Maximum shift of a host atom, defect formation energy and outward shift of the neighbours of point defects in crystals that contain titanium

The table lists maximum shift of a host atom, defect formation energy and outward shift of the neighbours for 10 point defects in crystals that contain titanium. All values were calculated with PET-OMat-S in UPET.

```
crystal     crystal structure                                             defect  max. shift of a host atom (Å)  defect formation energy (eV)  mean outward shift of neighbours (Å)
TiCo2             cubic Laves                Co-on-Ti antisite, cell of 24 atoms                           0.18                         1.703                                −0.045
ZrTi3Si8                 C222         Ti vacancy (site 1 of 2), cell of 23 atoms                           0.14                         3.872                                −0.029
TiWSi2                   Pmm2                        W vacancy, cell of 31 atoms                           0.09                         1.380                                −0.021
Ti3Al                P6_3/mmc                Al-on-Ti antisite, cell of 24 atoms                           0.06                        −0.673                                −0.006
TiVGe4                   F222                 Ti-on-V antisite, cell of 36 atoms                           0.03                        −0.787                                 0.017
TiAl                  WC type                Al-on-Ti antisite, cell of 36 atoms                           0.03                        −0.916                                 0.029
HfTi4N5                  C2/m         Ti vacancy (site 2 of 2), cell of 29 atoms                           0.13                         2.997                                 0.086
CaTi4P6O24                R-3         Ti vacancy (site 1 of 2), cell of 34 atoms                           0.27                        16.500                                 0.098
ScTiN2                   Pmmn                       Ti vacancy, cell of 31 atoms                           0.14                         4.400                                 0.106
HfTiSi2O8               I-4m2  Ti-on-Si antisite (site 1 of 2), cell of 36 atoms                           0.14                        −0.030                                 0.143
```

Where the maximum shift of a host atom is larger, the defect formation energy is usually higher as well. Against this trend, the defect formation energy of the Co-on-Ti antisite in TiCo2 (1.703 eV) is lower than that of the Ti vacancy in ZrTi3Si8 (3.872 eV), even though the maximum shift of a host atom of the Co-on-Ti antisite in TiCo2 (0.18 Å) is larger than that of the Ti vacancy in ZrTi3Si8 (0.14 Å).

All defects are taken as neutral, with energies referred to exchange of atoms with the pure elements.